Calculated values of density of states near the Fermi level and work function for films that contain oxygen

I computed the density of states near the Fermi level and work function of 16 films that contain oxygen at the r2SCAN level with VASP, and the table below summarizes the values. The crystal structures had been relaxed with PBEsol before these calculations.

```
crystal          crystal structure                     film  DOS within 0.2 eV of the Fermi level (states/eV per atom)  work function (eV)
Ca2CuCl2O2(100)             I4/mmm                    3.8 Å                                                       0.19               5.332
CuPtO2(110)                   Pmna                    8.2 Å                                                       0.59               5.094
VO2(001)                    rutile                    7.0 Å                                                       0.34               5.061
CoPtO2(11-20)                 R-3m                    5.6 Å                                                       0.37               4.965
NbWO4(100)                 P-42_1m                    7.4 Å                                                       0.13               4.808
TiCoO3(0001)                   R-3                   18.4 Å                                                       0.29               4.577
SrRuO3(001)                   Pnma                    5.5 Å                                                       0.84               4.350
Na3N2O4(010)                     –    8 Å, N at the surface                                                       1.01               4.161
W2SeO3(100)                      –  10 Å, Se at the surface                                                       0.46               4.153
WMoO5(010)                    Amm2                    9.3 Å                                                       0.30               3.990
Ti8Cr4C3O3(110)                  –   7 Å, Cr at the surface                                                       0.42               3.523
VAlO3(0001)                    R-3                    4.5 Å                                                       0.86               3.469
HfWO4(010)                    Cmmm                   10.4 Å                                                       0.65               3.276
LiVO2(11-20)                  R-3m                    4.1 Å                                                       0.21               3.023
NbO(110)                     Pm-3m                    6.9 Å                                                       0.65               2.994
NaMoO2(11-20)                 R-3m                    7.1 Å                                                       0.19               2.356
```

Within this set, the work function and the density of states near the Fermi level vary without any evident connection. In this set, the density of states near the Fermi level is highest for Na3N2O4(010) and lowest for NbWO4(100). Although their work functions are almost equal, at 3.523 eV for Ti8Cr4C3O3(110) and 3.469 eV for VAlO3(0001), the density of states near the Fermi level differs clearly: 0.42 states/eV per atom against 0.86 states/eV per atom.